**Screening crystals that contain nitrogen by mean nearest-neighbour distance, minimum optical phonon frequency and formation energy**

This screening covered 9 crystals that contain nitrogen. Their mean nearest-neighbour distance, minimum optical phonon frequency and formation energy were computed with PBE in VASP and are collected in the table.

| crystal | structure | mean nearest-neighbour distance (Å) | min. optical phonon at Γ (cm⁻¹) | formation energy (eV/atom) |
|---|---|---|---|---|
| GaIn3As3N | Pm | 2.35 | 44.53 | -0.09 |
| HfSiN2O | P2_1 | 1.75 | 110.02 | -1.83 |
| Al3InN4 | P3m1 | 1.92 | 93.87 | -0.94 |
| Sc2Al3In3N8 | Cmm2 | 2.02 | 97.04 | -0.82 |
| Ti3NbN4 | P4/mmm | 2.12 | 149.41 | -1.55 |
| Na2PbPN | P4/mmm | 2.50 | -108.56 | 0.32 |
| LuInN2 | P4/mmm | 2.37 | 102.83 | -0.77 |
| RuWN2 | P4/mmm | 2.13 | -274.93 | 0.49 |
| V2N | rutile | 1.96 | -103.84 | -0.91 |

The highest formation energy in the table, 0.49 eV/atom, is found for RuWN2. At the other end, HfSiN2O has the lowest formation energy, -1.83 eV/atom. Where the mean nearest-neighbour distance is larger, the formation energy is usually higher too. The trend has exceptions. Ti3NbN4 has a larger mean nearest-neighbour distance than V2N (2.12 Å against 1.96 Å), yet its formation energy, -1.55 eV/atom, is lower than that of V2N, -0.91 eV/atom. Although the mean nearest-neighbour distance of Ti3NbN4 (2.12 Å) is close to that of RuWN2 (2.13 Å), their formation energy differs clearly, at -1.55 eV/atom and 0.49 eV/atom.

In the phonon table, any negative frequency should be taken as an imaginary one. A structure with imaginary frequencies is not stable in the form that was computed.